Worked example: lattice parameter a and minimum direct gap of crystals of the CsCl type

In this exercise we work with 9 crystals of the CsCl type, whose lattice parameter a and minimum direct gap were computed at the TPSS level in VASP. The mean atomic mass is not a calculated result: it follows directly from the formula.

```
crystal  a (Å)  minimum direct gap (eV)  mean atomic mass (u)
CsBr      4.38                      4.6                106.41
RbBr      4.20                      4.4                 82.69
CsI       4.67                      4.1                129.91
RbI       4.49                      3.9                106.18
NaI       4.05                      3.0                 74.95
TlI       4.23                      2.1                165.64
TlBr      3.99                      1.9                142.14
InI       4.17                      1.1                120.86
InBr      3.94                      0.9                 97.36
```

At the top of the range stands CsI, with a lattice parameter a of 4.67 Å. At the bottom stands InBr, with 3.94 Å. Next, set minimum direct gap against lattice parameter a. On the whole, the crystals with a larger minimum direct gap are those with a larger lattice parameter a. CsBr runs against this trend. Its minimum direct gap is larger than that of CsI (4.6 eV against 4.1 eV), yet its lattice parameter a is smaller (4.38 Å against 4.67 Å). RbBr and RbI do not follow the tendency either. Here RbBr has the larger minimum direct gap, at 4.4 eV against 3.9 eV for RbI, while its lattice parameter a is smaller, with 4.20 Å against 4.49 Å.